We consider here 8 crystals that contain hafnium, whose minimum direct gaps were computed with PBE0 in the unnamed code and are listed in the table that follows. The geometries used here are those obtained from an earlier relaxation with r2SCAN. The mean atomic mass depends only on the formula and is therefore not a calculated quantity.

| crystal | structure | mean atomic mass (u) | minimum direct gap (eV) |
|---|---|---|---|
| HfO2 | P4_2/nmc | 70.2 | 7.202 |
| Hf3GeO8 | P-43m | 61.3 | 6.902 |
| Sr3Hf2O7 | I4/mmm | 61.0 | 6.229 |
| Ba4Zr3HfO12 | P4/mmm | 59.7 | 5.726 |
| Hf3TiO8 | P-43m | 59.3 | 6.043 |
| Ba3HfTi2O9 | Cmmm | 55.3 | 4.415 |
| HfTiSi2S8 | I-4m2 | 44.9 | 2.730 |
| HfGe3O8 | P-42m | 43.7 | 4.415 |

The minimum direct gap and the mean atomic mass broadly rise together: where the one is larger, the other is usually higher as well. The tendency does not hold for Hf3TiO8 and Ba4Zr3HfO12. Although the minimum direct gap of Hf3TiO8 is larger (6.043 eV as against 5.726 eV), its mean atomic mass of 59.3 u is lower than the 59.7 u of Ba4Zr3HfO12. At 7.202 eV, the minimum direct gap of HfO2 is the largest in the table, whereas that of HfTiSi2S8, at 2.730 eV, is the smallest.